The values in the table below are the ionisation energy and band gap of 7 films that contain silicon, calculated with PBE+D3(BJ) using VASP 6.6.1. I should add that the structures used here had already been relaxed with PBEsol.

\begin{tabular}{lrrrr}
\hline
crystal & crystal structure & film & ionisation energy (eV) & band gap (eV) \\
\hline
SiGe2Sn(100) & Pmn2\_1 & 10.3 Å, H-capped & 4.48 & 0.92 \\
SiSn3(11-20) & P3m1 & 8.8 Å, H-capped & 4.67 & 1.17 \\
SiC(110) & zinc blende & 9.2 Å, H-capped & 5.11 & 2.02 \\
KAgSiO3(001) & C2/c & 10.0 Å & 3.90 & 2.17 \\
Si3N4(0001) & P6\_3/m & 5.8 Å & 6.18 & 2.28 \\
SiGeO4(100) & Cmmm & 12.1 Å & 8.02 & 2.88 \\
SiO2(0001) & P3\_221 & 16.3 Å & 8.35 & 3.86 \\
\hline
\end{tabular}

The ionisation energy and the band gap broadly go together here, so that a higher ionisation energy usually comes with a larger band gap. An example that does not follow the pattern is SiSn3(11-20), whose ionisation energy of 4.67 eV exceeds the 3.90 eV of KAgSiO3(001), while the band gap of SiSn3(11-20) (1.17 eV) is smaller than that of KAgSiO3(001) (2.17 eV). No crystal in the table has a band gap above that of SiO2(0001), which is 3.86 eV, or below that of SiGe2Sn(100), which is 0.92 eV.